The table lists the volume per atom, formation energy and density of 12 crystals of space group R-3m, calculated with SevenNet-l3i5 in SevenNet. Unlike the other columns, the mean atomic mass is fixed by the formula alone.

\begin{tabular}{lrrrr}
\hline
crystal & mean atomic mass (u) & volume per atom (Å³) & formation energy (eV/atom) & density (g/cm³) \\
\hline
Fe6SiSn & 60 & 12.454 & -0.16 & 8.0 \\
Nb6Fe7 & 73 & 14.233 & -0.17 & 8.5 \\
ScGaIn2N4 & 50 & 11.926 & -0.30 & 7.0 \\
Ni3Pb2S2 & 94 & 18.247 & -0.34 & 8.5 \\
Y4MgScIr2 & 101 & 22.738 & -0.39 & 7.4 \\
MgZn3Si4N8 & 28 & 8.817 & -0.50 & 5.2 \\
SnPb4Se5 & 134 & 29.640 & -0.54 & 7.5 \\
Zr2Hf2TiS10 & 61 & 18.780 & -1.26 & 5.4 \\
Cs4NbAlBr12 & 89 & 40.239 & -1.48 & 3.7 \\
EuCuO2 & 62 & 17.011 & -1.94 & 6.0 \\
ScAuF4 & 53 & 13.854 & -2.65 & 6.4 \\
Sr3Zr2Nb2O12 & 43 & 14.571 & -2.98 & 4.9 \\
\hline
\end{tabular}

Sorting by density shows a tendency: a higher density is usually paired with a higher formation energy. One exception is ScAuF4 against MgZn3Si4N8: ScAuF4 has the higher density (6.4 g/cm³ against 5.2 g/cm³), yet its formation energy is lower (−2.65 eV/atom against −0.50 eV/atom). Fe6SiSn has the highest formation energy in the table, −0.16 eV/atom, and Sr3Zr2Nb2O12 the lowest, −2.98 eV/atom.